## Crystals of space group P-62m that contain iridium, mean nearest-neighbour distance, density, density of states near the Fermi level and lattice parameter c

For 6 crystals of space group P-62m that contain iridium I computed the mean nearest-neighbour distance, density, density of states near the Fermi level and lattice parameter c using r2SCAN as implemented in VASP. The values are collected below.

```
crystal  mean nearest-neighbour distance (Å)  density (g/cm³)  DOS within 0.2 eV of the Fermi level (states/eV per atom)  c (Å)
HfIrSi                                  2.56             14.1                                                       0.41   3.94
ThAlIr                                  2.81             12.1                                                       0.53   4.16
ThGaIr                                  2.80             13.3                                                       0.57   4.09
ThInIr                                  2.91             13.1                                                       0.64   4.04
ThZnIr                                  2.80             13.2                                                       0.64   3.99
ThCdIr                                  2.89             13.2                                                       0.72   4.05
```

There is a tendency for the density to be lower in crystals whose mean nearest-neighbour distance is larger, but it does not hold for every pair. An exception I find is ThInIr, whose mean nearest-neighbour distance (2.91 Å) is larger than that of ThAlIr (2.81 Å) while its density (13.1 g/cm³) is higher than that of ThAlIr (12.1 g/cm³). The series ThAlIr 12.1 g/cm³, ThGaIr 13.3 g/cm³, ThInIr 13.1 g/cm³ shows no consistent direction in the density.